For 17 crystals that contain gallium, the density, formation energy and volume per atom were calculated with LDA, using CP2K. The values are collected below. The mean atomic mass is read off the formula, so it does not depend on the calculations.

```
crystal	structure	density (g/cm³)	formation energy (eV/atom)	volume per atom (Å³)	mean atomic mass (u)
ScGaN2	P4/mmm	5.8	-1.2897	10.218	36
Al2GaInN4	P-42m	5.3	-1.0827	11.587	37
GaIn3O6	R3	7.2	-1.8664	11.733	51
YScGaN3	I4mm	5.8	-1.5107	11.741	41
GaCuAsCl	R3m	5.9	-0.1806	17.222	61
Y3GaCdS7	P6_3	4.7	-1.7079	19.838	56
Al5GaAs5P	Pmm2	3.9	-0.4886	21.901	51
GaHgSeS	R3m	7.0	-0.2244	22.664	95
Ga3InAs4	P-43m	5.5	-0.2831	23.508	78
Ga2InAs3	I-4m2	5.5	-0.2694	23.962	80
GaIn2As2P	I-4m2	5.3	-0.2396	24.865	80
Ga5Sb3As2	Imm2	5.6	-0.2043	25.467	86
Ga4Sb3As	R3m	5.6	-0.1677	26.421	90
GaIn2Sb2As	I-4m2	5.8	-0.1406	29.675	103
GaIn3Te2Se2	P3m1	5.7	-0.3678	30.131	103
AlGa2In2Sb5	R3m	5.5	-0.1198	30.283	100
AlGa2In3Sb6	Cm	5.6	-0.1197	30.804	103
```

The volume per atom ranges from 10.218 Å³ for ScGaN2 up to 30.804 Å³ for AlGa2In3Sb6. Sorting by volume per atom roughly sorts by mean atomic mass as well, in the same direction. One case against the tendency: GaIn2As2P has a volume per atom of 24.865 Å³ and GaHgSeS one of 22.664 Å³, but the mean atomic mass of GaIn2As2P (80 u) is lower than that of GaHgSeS (95 u). The 3 crystals that contain nitrogen have a mean volume per atom of 11.182 Å³, the others one of 24.177 Å³.